### Crystals of space group Cm that contain oxygen compared by mean nearest-neighbour distance and density

The table lists the mean nearest-neighbour distance and density of 20 crystals of space group Cm that contain oxygen, calculated with PET-OMat-S in UPET 0.3.1. No calculation enters the mean atomic mass, which follows from the formula.

| crystal | mean atomic mass (u) | mean nearest-neighbour distance (Å) | density (g/cm³) |
|---|---|---|---|
| La3YO6 | 60 | 2.349 | 6.3 |
| TaNb2CO2 | 68 | 2.235 | 9.9 |
| ZnCdSn2O4 | 60 | 2.063 | 5.4 |
| MgZnCd2Co2O6 | 44 | 2.031 | 5.3 |
| Zn3CdO4 | 47 | 2.026 | 5.7 |
| Mg4CdO5 | 29 | 2.014 | 3.7 |
| Mg3Zn2CdO6 | 34 | 2.007 | 4.4 |
| HfSnO4 | 60 | 2.004 | 6.8 |
| CdCu3O4 | 46 | 1.986 | 6.0 |
| Li4Nb3Mn3Te2O16 | 35 | 1.965 | 4.6 |
| Ta2NbVO10 | 48 | 1.888 | 5.8 |
| MgVSbO6 | 33 | 1.870 | 4.4 |
| MgTaVO6 | 39 | 1.839 | 5.4 |
| Al3InO6 | 29 | 1.833 | 4.5 |
| NbVMoO8 | 33 | 1.799 | 4.0 |
| NbVO5 | 32 | 1.796 | 3.9 |
| MgVAsO6 | 27 | 1.757 | 3.4 |
| VMn2PO7 | 28 | 1.719 | 3.7 |
| MgVPO6 | 22 | 1.669 | 2.9 |
| Nb2B2SO7 | 29 | 1.609 | 4.6 |

Crystals with a larger mean nearest-neighbour distance mostly have a higher mean atomic mass. One exception: Mg4CdO5 has a larger mean nearest-neighbour distance than MgTaVO6 (2.014 Å against 1.839 Å), while its mean atomic mass is lower (29 u against 39 u). Moving one element down its group gives MgVPO6 1.669 Å, MgVAsO6 1.757 Å, MgVSbO6 1.870 Å. The mean nearest-neighbour distance rises throughout.